Calculated maximum gap near the Fermi level and maximum atomic spin moment of point defects in crystals that contain aluminium

We calculated the maximum gap near the Fermi level and maximum atomic spin moment of 6 point defects in crystals that contain aluminium. The method was TPSS, and the runs were done in VASP. One point on the geometry. The structures come from an earlier relaxation with PBE.

```
crystal    crystal structure                                     defect  max. gap near the Fermi level (eV)  max. spin moment of an atom (μB)
AlFeBi2O6                 R3                 Pb-doped, cell of 30 atoms                               0.220                             3.977
Al2AsP                   R3m                P vacancy, cell of 27 atoms                               0.977                             0.057
Al2GaInO6                 R3                 Pb-doped, cell of 40 atoms                               1.488                             0.231
ZnAl6SnN8                 Pm  N vacancy (site 4 of 6), cell of 31 atoms                               1.966                             0.097
Al5GaN6                   Cm  N vacancy (site 6 of 6), cell of 35 atoms                               2.538                             0.180
Al2O3                    R-3                                   6.25% Ge                               3.239                             0.370
```

Al2O3 with 6.25% Ge has the largest maximum gap near the Fermi level here, 3.239 eV. Pb-doped AlFeBi2O6 has the smallest, 0.220 eV. The maximum gap near the Fermi level and the maximum atomic spin moment do not track each other here. Knowing one tells you little about the other.